### Films that contain selenium: surface energy and minimum direct gap

This table covers 13 films that contain selenium. Their surface energy and minimum direct gap were calculated in the unnamed plane-wave code at the r2SCAN level.

```
crystal             crystal structure    film  surface energy (J/m²)  minimum direct gap (eV)
Sr5TeSe4(100)                    I4/m  19.9 Å                  0.549                    2.505
Zn4CdTeSe4(11-20)                 R3m   4.1 Å                  0.245                    2.769
BaSe2(010)                       C2/c   9.6 Å                  0.585                    1.231
ZnInAsSe(11-20)                   R3m   4.2 Å                  0.387                    2.245
Zn4CdTe4Se(100)                  Imm2   4.3 Å                  0.264                    2.715
ZnCdSe2(11-20)                   P3m1  10.3 Å                  0.301                    2.026
Mg2Zn3TeSe4(11-20)                R3m   8.2 Å                  0.349                    2.606
ZnCdSeS(11-20)                    R3m   8.0 Å                  0.296                    2.147
ThSeO(100)                     P4/nmm   6.0 Å                  1.190                    2.374
Cd5SeS4(11-20)                    R3m   4.2 Å                  0.370                    2.441
ZnHgSe2(100)                   Pna2_1   7.2 Å                  0.244                    1.401
BiAsSe(110)                      Pnma   7.0 Å                  0.371                    0.513
BeCdHgSe3(11-20)                 P3m1   4.1 Å                  0.156                    2.350
```

No clear link between minimum direct gap and surface energy appears in these data.